## Crystals that contain iron: calculated density, formation energy, maximum atomic spin moment and mean nearest-neighbour distance

The density, formation energy, maximum atomic spin moment and mean nearest-neighbour distance of 9 crystals that contain iron are tabulated below. I obtained them from calculations with PBEsol, carried out in GPAW.

```
crystal                   density (g/cm³)  formation energy (eV/atom)  max. spin moment of an atom (μB)  mean nearest-neighbour distance (Å)
MnFeTe2 (P-3m1)                     8.158                      -0.026                             3.284                                 2.61
FeCoPt (C2/m)                      13.629                      -0.036                             2.739                                 2.57
Fe3Co2Pd (P4/mmm)                   9.167                      -0.009                             2.788                                 2.46
LiFe6Ge3Sn (R3m)                    7.870                      -0.134                             1.720                                 2.44
KFeF3 (cubic perovskite)            3.680                      -2.248                             3.553                                 2.22
KFeO2 (Fd-3m)                       2.957                      -1.171                             2.355                                 2.21
MnFeRuBiO6 (R3)                     7.595                      -1.140                             3.586                                 1.97
ZnFe5O8 (F-43m)                     5.915                      -1.241                             3.291                                 1.92
Mn2FeP6C6 (P-31m)                   2.809                       0.591                             1.954                                 1.71
```

Of all entries, MnFeTe2 shows the largest mean nearest-neighbour distance (2.61 Å), while Mn2FeP6C6 shows the smallest mean nearest-neighbour distance (1.71 Å). Density and mean nearest-neighbour distance broadly move together. Most crystals with a higher density also have a larger mean nearest-neighbour distance. One exception is MnFeRuBiO6: its density is higher than that of KFeF3 (7.595 g/cm³ against 3.680 g/cm³), yet its mean nearest-neighbour distance is smaller (1.97 Å against 2.22 Å). A further counterexample is ZnFe5O8 compared with KFeO2. The density of ZnFe5O8 is higher (5.915 g/cm³ vs. 2.957 g/cm³), while its mean nearest-neighbour distance of 1.92 Å is smaller than the 2.21 Å I computed for KFeO2.